**Calculated mean nearest-neighbour distance, electron affinity, band gap and ionisation energy of films that contain lead**

The following table gives calculated values for the mean nearest-neighbour distance, electron affinity, band gap and ionisation energy of 11 films that contain lead. The calculations were carried out in the unnamed code with PBEsol.

```
crystal           crystal structure                     film  mean nearest-neighbour distance (Å)  electron affinity (eV)  band gap (eV)  ionisation energy (eV)
PbO2(010)                      Pbcn                   11.9 Å                                2.125                    7.08            0.2                    7.32
Ca2PbF6(10-10)                P-3m1                   10.3 Å                                2.272                    2.02            4.7                    6.69
SnPb3O6(11-20)                  R-3                    8.9 Å                                2.106                    4.59            0.8                    5.43
CdPbSeS(11-20)                  R3m                    8.3 Å                                2.592                    3.64            1.7                    5.31
Ge2PbSe3(001)                     –   9 Å, Ge at the surface                                2.800                    4.69            0.6                    5.30
ZnPbO2(010)                  P2_1/m                    5.5 Å                                1.927                    2.71            2.5                    5.19
Hg2Pb3Te5(11-20)                  –  11 Å, Hg at the surface                                2.994                    4.62            0.2                    4.84
PbSe(110)                         –   9 Å, Pb at the surface                                2.854                    3.73            1.0                    4.76
SiGe2Pb(11-20)                 P3m1                    8.3 Å                                2.469                    4.43            0.2                    4.65
SnPb2Se3(11-20)               P-3m1                    8.5 Å                                2.806                    3.74            0.7                    4.47
Na2PbO2(010)             P2_12_12_1                   10.1 Å                                2.219                    1.83            2.2                    4.00
```

There is a general tendency for the electron affinity to be smaller where the band gap is larger. Not every crystal fits this picture. For Ge2PbSe3(001) the band gap is 0.6 eV, which is larger than the 0.2 eV of SiGe2Pb(11-20), but for SiGe2Pb(11-20) the electron affinity is 4.43 eV, and that of Ge2PbSe3(001), 4.69 eV, is larger.